Computed maximum zone-centre phonon frequencies without LO shift of crystals that contain sulfur

Calculations with MACE-MPA-0+D3(BJ) in MACE were carried out for 10 crystals that contain sulfur. The table lists the resulting maximum zone-centre phonon frequencies without LO shift. No calculation was needed for the mean atomic mass, which followed from the formula.

```
crystal     structure  mean atomic mass (u)  max. phonon at Γ, no LO shift (cm⁻¹)
CdHg4S5         I-4m2                   108                                   264
HfPtSe2S2        P2/m                    99                                   305
PtSnSe2S2          Pm                    89                                   306
HfSn2S6          C2/m                    68                                   336
Zr3HfS8          Amm2                    59                                   339
GaInS3         Cmc2_1                    56                                   370
ZrHfTiSiS8        I-4                    50                                   436
Al4TeSeS2        P3m1                    47                                   402
Al2GaInS6          R3                    43                                   366
AgSO3          P2_1/m                    38                                  1082
```

The highest maximum zone-centre phonon frequency without LO shift in the table belonged to AgSO3, at 1082 cm⁻¹, and the lowest to CdHg4S5, at 264 cm⁻¹. A higher maximum zone-centre phonon frequency without LO shift mostly went together with a lower mean atomic mass. The trend did not hold for ZrHfTiSiS8 compared with Al2GaInS6. Although ZrHfTiSiS8 had the higher maximum zone-centre phonon frequency without LO shift (436 cm⁻¹ versus 366 cm⁻¹), its mean atomic mass (50 u) was higher than that of Al2GaInS6 (43 u). It was not determined here whether each crystal could actually be produced. Some existed only as calculated structures.